## Crystals that contain sulfur: calculated mean nearest-neighbour distance and density

The mean nearest-neighbour distance and density of 9 crystals that contain sulfur were calculated with SevenNet-l3i5, using SevenNet, and are collected in the table. Unlike the other quantities, the mean atomic mass is obtained from the formula rather than from the calculations.

\begin{tabular}{lrrr}
\hline
crystal & mean nearest-neighbour distance (Å) & density (g/cm³) & mean atomic mass (u) \\
\hline
Mg2SeS (P-4m2) & 2.51 & 2.65 & 40 \\
Sn5Se3S2 (C2/m) & 2.95 & 5.58 & 89 \\
ZrVPb2S6 (P-3m1) & 2.52 & 5.12 & 75 \\
AlGa2Ag3S6 (P31m) & 2.44 & 4.88 & 57 \\
NaYbS2 (R-3m) & 2.82 & 4.63 & 65 \\
NaS (P-62m) & 2.52 & 1.99 & 28 \\
BaZrAl2S6 (I-42m) & 2.52 & 3.87 & 47 \\
GaInS2 (I222) & 2.56 & 4.32 & 62 \\
MnSO4 (Cmcm) & 1.59 & 3.29 & 25 \\
\hline
\end{tabular}

- The mean nearest-neighbour distance ranges from 1.59 Å for MnSO4 to 2.95 Å for Sn5Se3S2.
- Across the table, mean nearest-neighbour distance and mean atomic mass tend to increase together: crystals with a larger mean nearest-neighbour distance mostly have a higher mean atomic mass.
- Comparing NaS with AlGa2Ag3S6 gives a counterexample. The mean nearest-neighbour distance of NaS (2.52 Å) exceeds that of AlGa2Ag3S6 (2.44 Å), while the mean atomic mass of NaS (28 u) is lower than that of AlGa2Ag3S6 (57 u).
- A similar departure occurs for GaInS2 and ZrVPb2S6. Although GaInS2 has the larger mean nearest-neighbour distance (2.56 Å, compared with 2.52 Å for ZrVPb2S6), the mean atomic mass of GaInS2 is lower, at 62 u against 75 u.
- For NaS and GaInS2, the mean nearest-neighbour distance is almost the same (2.52 Å versus 2.56 Å), whereas the mean atomic mass differs distinctly (28 u versus 62 u).